Calculated values of net spin moments per atom for 10 crystals that contain phosphorus are collected in the table. The calculations used LDA (VWN) in FLEUR. All structures come from an earlier relaxation with PBEsol, a different method. Unlike the other columns, the mean atomic mass comes from the formula, not from the calculations.

```
crystal,net moment per atom (μB),mean atomic mass (u)
TiP (P6_3/mmc),0.000,39.4
TiP (WC type),0.209,39.4
MnCoP4 (P2/m),0.000,39.6
FeP (Pnma),0.000,43.4
MgCrPBr (Pmm2),1.000,46.8
MnCoP (Pnma),0.928,48.3
MnCoAs2P2 (P2/m),0.120,54.3
NbMnP (Pnma),0.284,59.6
GdP (rock salt),3.488,94.1
DyP (rock salt),2.468,96.7
```

- A tendency is clear: where the mean atomic mass is higher, the net spin moment per atom is mostly larger too.
- FeP runs against this: its mean atomic mass is higher than that of TiP (WC type) (43.4 u against 39.4 u), yet its net spin moment per atom, 0.000 μB, is smaller than the 0.209 μB of TiP (WC type).
- Comparing MnCoAs2P2 with MgCrPBr gives a further exception: the mean atomic mass is higher for MnCoAs2P2 (54.3 u) than for MgCrPBr (46.8 u), but the net spin moment per atom is smaller for MnCoAs2P2 (0.120 μB) than for MgCrPBr (1.000 μB).